Crystals that contain niobium and their density, volume per atom, formation energy and product of resistivity and mean free path

Each row is one of 9 crystals that contain niobium. The columns give the density, volume per atom, formation energy and product of resistivity and mean free path. These are calculated values (LDA, VASP).

| crystal | structure | density (g/cm³) | volume per atom (Å³) | formation energy (eV/atom) | resistivity × mean free path (×10⁻¹⁶ Ω m²) |
|---|---|---|---|---|---|
| NbP | WC type | 6.622 | 15.533 | −1.08 | 36.3 |
| NbC | rock salt | 8.018 | 10.865 | −0.63 | 7.1 |
| NbMo | CsCl type | 9.778 | 16.035 | −0.14 | 6.0 |
| NbMo2 | CdI2 type | 9.985 | 15.789 | −0.08 | 6.6 |
| NbW2 | I4/mmm | 15.929 | 16.005 | −0.06 | 9.0 |
| TaNb | CsCl type | 13.084 | 17.378 | 0.00 | 3.9 |
| NbRe2 | CdI2 type | 16.769 | 15.360 | 0.01 | 5.5 |
| NbV | CsCl type | 7.936 | 15.050 | 0.06 | 3.5 |
| NbMo | P4/mmm | 9.570 | 16.385 | 0.20 | 5.8 |

The product of resistivity and mean free path is largest for NbP (36.3 ×10⁻¹⁶ Ω m²) and smallest for NbV (3.5 ×10⁻¹⁶ Ω m²). Crystals with a larger product of resistivity and mean free path tend to have a lower formation energy. Not all crystals follow it. NbW2 has a larger product of resistivity and mean free path than NbMo (CsCl type), 9.0 ×10⁻¹⁶ Ω m² versus 6.0 ×10⁻¹⁶ Ω m². Its formation energy, however, is higher: −0.06 eV/atom versus −0.14 eV/atom.

Expect LDA volumes to be slightly too small and LDA densities slightly too high.